### Results for crystals that contain chlorine: band gaps

Listed are 9 crystals that contain chlorine with their band gaps, as calculated by PBEsol in GPAW. All calculations were performed on structures relaxed with PBE. Mean atomic masses were determined from the formulae and are not outputs of the calculations.

| crystal | band gap (eV) | mean atomic mass (u) |
|---|---|---|
| Cd2AsCl (R-3m) | 0.00 | 83.8 |
| Cs2HfWCl6 (P-3m1) | 0.53 | 84.1 |
| Cs2CdPbCl6 (P4/mmm) | 1.85 | 79.8 |
| In2Tl2IBr2Cl (P4mm) | 1.46 | 120.1 |
| Cs2ZnCdBr3Cl3 (P3m1) | 3.18 | 79.0 |
| Mn2PCl (R-3m) | 0.76 | 44.1 |
| Cs2MnAuCl6 (P-3m1) | 0.00 | 73.0 |
| Zn3Ge3P4Cl4 (Imm2) | 0.19 | 48.6 |
| Na2LiBr2Cl (P3m1) | 4.09 | 41.4 |

A mean band gap of 2.91 eV is obtained for the 3 crystals that contain bromine, compared with 0.56 eV for the rest. No consistent tendency linking the mean atomic mass to the band gap is observed in the table.